**Crystals of four elements and their transverse speed of sound and longitudinal speed of sound**

For 13 crystals of four elements, the transverse speed of sound and longitudinal speed of sound were calculated with PET-OMAD-S, using UPET 0.3.1, and the results are collected in the following table.

```
crystal              transverse speed of sound (km/s)  longitudinal speed of sound (km/s)
YAlGaN3 (C2/m)                                   3.37                                6.60
NbRuCN (P-6m2)                                   2.59                                6.54
Al2In3P4N (R3m)                                  2.90                                5.47
AlGaSbAs (Pm)                                    2.62                                4.58
MgZnGe2As4 (I-4)                                 2.44                                4.52
ZnBeTeSe (I-4m2)                                 2.49                                4.44
Al3Ga2InSb6 (P1)                                 2.24                                4.06
ZnCd4Se4S (Cm)                                   1.78                                3.76
Zn4SiPb3As8 (C2)                                 1.95                                3.71
K4ZnAsP (R3m)                                    1.80                                3.42
SnPb2SeS2 (I4/mmm)                               1.81                                3.41
SnPb5Se2S4 (C2/m)                                1.80                                3.34
Cs2CdPbBr6 (P4/mmm)                              1.38                                2.71
```

The transverse speed of sound ranges from 1.38 km/s for Cs2CdPbBr6 to 3.37 km/s for YAlGaN3. As the transverse speed of sound increases, the longitudinal speed of sound mostly increases too. Not every pair follows this pattern. For SnPb2SeS2 the transverse speed of sound is 1.81 km/s and for ZnCd4Se4S it is 1.78 km/s, so SnPb2SeS2 has the higher transverse speed of sound, yet the longitudinal speed of sound of SnPb2SeS2, 3.41 km/s, is lower than the 3.76 km/s of ZnCd4Se4S. The transverse speed of sound of NbRuCN, 2.59 km/s, lies close to that of AlGaSbAs, 2.62 km/s. The longitudinal speed of sound, however, is 6.54 km/s for NbRuCN and 4.58 km/s for AlGaSbAs.